Below are the Poisson's ratio, bulk modulus and elastic constant C11 for 13 crystals of space group P-4m2, calculated with GFN1-xTB as implemented in tblite.

\begin{tabular}{lrrr}
\hline
crystal & Poisson's ratio & bulk modulus (GPa) & C11 (GPa) \\
\hline
B2AsP & 0.17 & 157 & 350 \\
SiGeC6 & 0.22 & 303 & 576 \\
AlB3P4 & 0.23 & 127 & 258 \\
Ga3AlAs4 & 0.28 & 51 & 88 \\
Al3AsP2 & 0.29 & 69 & 124 \\
Al2AsP & 0.29 & 69 & 122 \\
Si7Sn & 0.29 & 81 & 140 \\
TiSi3C4 & 0.30 & 185 & 363 \\
AlGaIn2P4 & 0.31 & 72 & 120 \\
Si3Sn & 0.32 & 80 & 128 \\
GaInAsP & 0.33 & 66 & 106 \\
AlIn3P4 & 0.33 & 70 & 109 \\
HfTi3S8 & 0.36 & 90 & 136 \\
\hline
\end{tabular}

- The bulk modulus spans from 51 GPa for Ga3AlAs4 up to 303 GPa for SiGeC6.
- As a rough rule in this table, the bulk modulus is higher for crystals whose elastic constant C11 is higher, although not every pair follows it.
- This does not hold for Al3AsP2 and AlGaIn2P4: the elastic constant C11 of Al3AsP2 is higher (124 GPa compared with 120 GPa), but its bulk modulus is lower, 69 GPa against 72 GPa.
- Splitting the table, the 4 crystals that contain silicon come to a mean bulk modulus of 162 GPa, and the others to 86 GPa.